Here we look at 10 crystals with the rock-salt structure. For each one, the table gives the mean nearest-neighbour distance and longitudinal speed of sound, calculated with SevenNet-l3i5 using SevenNet.

```
crystal  mean nearest-neighbour distance (Å)  longitudinal speed of sound (km/s)
SnTe                                    3.21                               3.324
GdBi                                    3.20                               2.824
GdSb                                    3.14                               3.498
GdAs                                    2.95                               3.964
CdSe                                    2.87                               3.881
GdP                                     2.86                               4.674
NaCl                                    2.85                               4.528
NbP                                     2.54                               5.668
TiC                                     2.17                               9.597
SiC                                     2.03                              11.763
```

The longitudinal speed of sound spans a range from 2.824 km/s for GdBi up to 11.763 km/s for SiC. These are the lowest and highest values in the table. As a rule, crystals with a larger mean nearest-neighbour distance have a lower longitudinal speed of sound, though the rule does not hold in every case. SnTe does not follow this pattern. Its mean nearest-neighbour distance of 3.21 Å is larger than the 3.20 Å of GdBi, yet its longitudinal speed of sound, 3.324 km/s, is higher than that of GdBi (2.824 km/s).